The table lists the density and volume per atom of 13 crystals of two elements, calculated with revPBE+D3 in VASP. Mean atomic masses come from the formulas, not from the calculations.

```
crystal               density (g/cm³)  volume per atom (Å³)  mean atomic mass (u)
GaSb (zinc blende)                5.4                 29.36                    96
PdBi2 (C2/m)                     11.7                 24.82                   175
In2Au (antifluorite)              9.8                 24.19                   142
GaAs (zinc blende)                5.2                 23.21                    72
TaSe2 (CdI2 type)                 8.5                 21.98                   113
ScF3 (ReO3 type)                  2.5                 16.96                    25
CaNi2 (cubic Laves)               6.0                 14.57                    52
NiP (zinc blende)                 5.3                 14.17                    45
Cu2O (Pn-3m)                      6.0                 13.27                    48
SnO2 (rutile)                     6.7                 12.49                    50
Co2As (P-6m2)                     9.1                 11.73                    64
BN (R3m)                          2.4                  8.71                    12
RhH (zinc blende)                10.1                  8.52                    52
```

The highest density in the table belongs to PdBi2, at 11.7 g/cm³, and the lowest to BN, at 2.4 g/cm³. Crystals with a higher density mostly have a higher mean atomic mass as well. Compare SnO2 and GaAs: the density is 6.7 g/cm³ for SnO2 and 5.2 g/cm³ for GaAs, while the mean atomic mass is 50 u and 72 u. So the crystal with the higher density here has the lower mean atomic mass. Density is mean atomic mass divided by volume per atom. The atoms of GaAs are heavier on average than those of SnO2, but their volume per atom is larger, 23.21 Å³ against 12.49 Å³. This makes GaAs the less dense of the two. RhH compared with GaSb gives a second exception. Its density is higher (10.1 g/cm³ against 5.4 g/cm³), and its mean atomic mass is nevertheless lower (52 u against 96 u). Although its atoms are heavier, GaSb is less dense than RhH. The reason is the volume per atom: 29.36 Å³ for GaSb against 8.52 Å³ for RhH. Density is mean atomic mass over volume per atom, and here the volume outweighs the mass.